This table collects calculated ionisation energy, mean nearest-neighbour distance, electron affinity and band gap for 11 films with (101) faces that contain oxygen, obtained with PBEsol as implemented in Quantum ESPRESSO 7.5.

| crystal | crystal structure | film | ionisation energy (eV) | mean nearest-neighbour distance (Å) | electron affinity (eV) | band gap (eV) |
|---|---|---|---|---|---|---|
| SnO2(101) | rutile | 8.0 Å | 7.27 | 2.03 | 6.473 | 0.8 |
| TiO2(101) | P4_2/mnm | 5.0 Å | 6.98 | 1.80 | 4.444 | 2.5 |
| Ba3In2O6(101) | I4/mmm | 8.2 Å | 4.63 | 2.24 | 3.456 | 1.2 |
| Bi2SeO2(101) | I4/mmm | 11.1 Å | 4.61 | 2.36 | 3.299 | 1.3 |
| Bi2TeO2(101) | I4/mmm | 7.6 Å | 4.14 | 2.36 | 3.207 | 0.9 |
| ZrO2(101) | P4_2/nmc | 11.8 Å | 6.83 | 2.07 | 3.196 | 3.6 |
| Bi2SO2(101) | I4/mmm | 7.3 Å | 4.93 | 2.29 | 2.955 | 2.0 |
| Sc2BiBrO4(101) | P4/mmm | 7.2 Å | 5.46 | 2.09 | 2.605 | 2.9 |
| Zr4HfO10(101) | I4/m | 8.5 Å | 6.37 | 2.03 | 2.460 | 3.9 |
| Hf2N2O(101) | I4/mmm | 7.4 Å | 5.06 | 2.00 | 2.427 | 2.6 |
| CaWO4(101) | I4_1/a | 4.7 Å | 7.37 | 1.86 | 2.382 | 5.0 |

Although the mean nearest-neighbour distance of ZrO2(101) (2.07 Å) is close to that of Sc2BiBrO4(101) (2.09 Å), their ionisation energy differs clearly, at 6.83 eV and 5.46 eV. There is a tendency for the ionisation energy to be lower where the mean nearest-neighbour distance is larger. One case against the tendency: ZrO2(101), with a larger mean nearest-neighbour distance than Hf2N2O(101) (2.07 Å against 2.00 Å), has an ionisation energy of 6.83 eV, which is higher than the 5.06 eV of Hf2N2O(101).